## Computed minimum direct gap and volume per atom for crystals that contain vanadium

The table lists the calculated minimum direct gap and volume per atom of 6 crystals that contain vanadium, obtained with PBE+D3(BJ) in VASP.

| crystal | minimum direct gap (eV) | volume per atom (Å³) |
|---|---|---|
| TaVMo2O11 (R3m) | 1.32 | 14.863 |
| VGaHg4O8 (F222) | 0.86 | 15.142 |
| ScVAs2Br2 (Pm) | 0.64 | 22.787 |
| V2O5 (Cmcm) | 2.29 | 14.369 |
| VBiC2 (R3m) | 0.67 | 16.476 |
| VSbBr8 (P2) | 0.25 | 30.567 |

The volume per atom ranges from 14.369 Å³ for V2O5 to 30.567 Å³ for VSbBr8. Sorting by minimum direct gap gives exactly the reverse order of sorting by volume per atom. Averaged over the 3 crystals that contain oxygen, the volume per atom is 14.791 Å³. The remaining crystals average 23.277 Å³.

These calculations do not show whether all of these crystals can be made, and some exist only on paper.